**Computed values: density, formation energy and mean nearest-neighbour distance of crystals of three elements**

Below are the density, formation energy and mean nearest-neighbour distance of 12 crystals of three elements. We calculated them with PBEsol, using VASP. Bear in mind that the mean atomic mass is not a computed value. The formula fixes it.

```
crystal,mean atomic mass (u),density (g/cm³),formation energy (eV/atom),mean nearest-neighbour distance (Å)
Al4Pt3Rh (R3),99.5,11.605,-1.0197,2.551
PdPt3Se8 (R-3),110.3,9.506,-0.2585,2.531
La4Ga2N5 (C2/m),69.6,6.730,-1.0436,2.082
CdCuO2 (P4/nmm),52.0,6.326,-0.5620,2.082
ZnSn4Se5 (I4/mmm),93.5,6.172,-0.4012,2.731
TiNiSi2 (Pmmn),40.7,5.191,-0.5879,2.370
Na3AuO (Pm-3m),56.4,4.976,-0.7786,2.462
CrWSe6 (P4/nmm),88.7,4.781,0.2645,2.293
Sc2SeO2 (I4/mmm),40.2,4.610,-2.9747,2.271
AlIn3P4 (R3m),61.9,4.268,-0.2760,2.472
VPO5 (P4/nmm),23.1,3.259,-2.3174,1.555
Li6SiTe (Pmmm),24.7,1.665,-0.3366,2.509
```

On the whole, a crystal with a higher mean atomic mass also has a higher density. This is a tendency, not a law. CrWSe6 and CdCuO2 break the pattern. With 88.7 u against 52.0 u, CrWSe6 has the higher mean atomic mass. Its density of 4.781 g/cm³ is lower than the 6.326 g/cm³ of CdCuO2. CrWSe6 is the less dense crystal, though its atoms are heavier. That comes down to volume. Each atom occupies 30.81 Å³ in CrWSe6 and 13.65 Å³ in CdCuO2. Mass divided by volume per atom gives the density. Al4Pt3Rh has the highest density in the table, at 11.605 g/cm³. Li6SiTe has the lowest density, at 1.665 g/cm³.